**Computed maximum gap near the Fermi level, substitution energy and distance to the site's neighbours for point defects in crystals that contain zinc**

Here are the maximum gap near the Fermi level, substitution energy and distance to the site's neighbours of 9 point defects in crystals that contain zinc. None of these values is taken from experiment: each comes from my own PBEsol calculation in the unnamed code.

| crystal | crystal structure | defect | max. gap near the Fermi level (eV) | substitution energy (eV) | mean distance to neighbours (Å) |
|---|---|---|---|---|---|
| Cu2ZnSnS4 | I-4 | Bi-doped, cell of 40 atoms | 0.4 | 2.623 | 2.65 |
| ZnGa2SiAs4 | I-42m | Ge-doped, cell of 40 atoms | 0.6 | 1.346 | 2.49 |
| Mg2Zn2HgSe5 | I-4m2 | I-doped, cell of 50 atoms | 0.8 | 1.306 | 2.92 |
| ZnGeP2 | I-42d | Ag-doped, cell of 40 atoms | 0.9 | 1.424 | 2.40 |
| ZnS | P6_3mc | Pb-doped, cell of 32 atoms | 1.0 | 2.143 | 2.71 |
| MgZnO2 | P4/mmm | In-doped, cell of 32 atoms | 1.2 | 4.378 | 2.20 |
| Mg2ZnO3 | P-3m1 | Cu-doped, cell of 48 atoms | 1.3 | 4.883 | 2.12 |
| ZnGa2O4 | spinel | Pb-doped, cell of 28 atoms | 1.4 | 4.351 | 2.26 |
| ZnGeN2 | Pna2_1 | Sn-doped, cell of 32 atoms | 1.5 | 1.226 | 2.04 |

Among these crystals, the distance to the site's neighbours of I-doped Mg2Zn2HgSe5 is largest, at 2.92 Å, while that of Sn-doped ZnGeN2 is smallest, at 2.04 Å. The maximum gap near the Fermi level and the distance to the site's neighbours tend to move in opposite directions: where the maximum gap near the Fermi level is larger, the distance to the site's neighbours is mostly smaller. Not every pair follows this. For I-doped Mg2Zn2HgSe5 the maximum gap near the Fermi level is 0.8 eV and for Bi-doped Cu2ZnSnS4 it is 0.4 eV, so I-doped Mg2Zn2HgSe5 has the larger maximum gap near the Fermi level, yet the distance to the site's neighbours of I-doped Mg2Zn2HgSe5, 2.92 Å, is larger than that of Bi-doped Cu2ZnSnS4, 2.65 Å. Comparing Pb-doped ZnS with Ge-doped ZnGa2SiAs4 gives another exception: although Pb-doped ZnS has the larger maximum gap near the Fermi level, 1.0 eV against 0.6 eV, its distance to the site's neighbours (2.71 Å) is larger than that of Ge-doped ZnGa2SiAs4 (2.49 Å).